### Crystals of two elements: calculated volume per atom and formation energy

The table below lists the volume per atom and formation energy of 14 crystals of two elements, calculated at the PBEsol level with SIESTA. The mean atomic mass requires no calculation, as it is fixed by the chemical formula.

```json
[
  {"crystal": "NiP2 (Pa-3)", "mean atomic mass (u)": 40, "volume per atom (Å³)": 13.233, "formation energy (eV/atom)": -0.4772},
  {"crystal": "Hf6C5 (C2/m)", "mean atomic mass (u)": 103, "volume per atom (Å³)": 13.396, "formation energy (eV/atom)": -1.0147},
  {"crystal": "Al3Ni (Cu3Au type)", "mean atomic mass (u)": 35, "volume per atom (Å³)": 13.715, "formation energy (eV/atom)": -0.2062},
  {"crystal": "LiGa (Fd-3m)", "mean atomic mass (u)": 38, "volume per atom (Å³)": 14.790, "formation energy (eV/atom)": -0.3548},
  {"crystal": "CaC2 (C2/m)", "mean atomic mass (u)": 21, "volume per atom (Å³)": 15.625, "formation energy (eV/atom)": 0.1204},
  {"crystal": "Nb3Au2 (I4/mmm)", "mean atomic mass (u)": 135, "volume per atom (Å³)": 17.302, "formation energy (eV/atom)": -0.1815},
  {"crystal": "Zn4As3 (R-3m)", "mean atomic mass (u)": 69, "volume per atom (Å³)": 17.526, "formation energy (eV/atom)": 0.1090},
  {"crystal": "In4Pd3 (I4/mmm)", "mean atomic mass (u)": 111, "volume per atom (Å³)": 18.420, "formation energy (eV/atom)": -0.4288},
  {"crystal": "YNi (Pnma)", "mean atomic mass (u)": 74, "volume per atom (Å³)": 19.271, "formation energy (eV/atom)": -0.3965},
  {"crystal": "PdBi (P2_1/c)", "mean atomic mass (u)": 158, "volume per atom (Å³)": 21.142, "formation energy (eV/atom)": -0.2800},
  {"crystal": "PdBi (Cmc2_1)", "mean atomic mass (u)": 158, "volume per atom (Å³)": 21.189, "formation energy (eV/atom)": -0.2761},
  {"crystal": "Si9Ge5 (Imm2)", "mean atomic mass (u)": 44, "volume per atom (Å³)": 21.341, "formation energy (eV/atom)": 0.0126},
  {"crystal": "Bi2S3 (R-3m)", "mean atomic mass (u)": 103, "volume per atom (Å³)": 23.611, "formation energy (eV/atom)": 0.0823},
  {"crystal": "K3Bi (Fm-3m)", "mean atomic mass (u)": 82, "volume per atom (Å³)": 38.924, "formation energy (eV/atom)": -0.4513}
]
```

No systematic connection between the formation energy and the volume per atom is apparent in these data. Of all entries, CaC2 shows the highest formation energy, 0.1204 eV/atom, and Hf6C5 the lowest, -1.0147 eV/atom.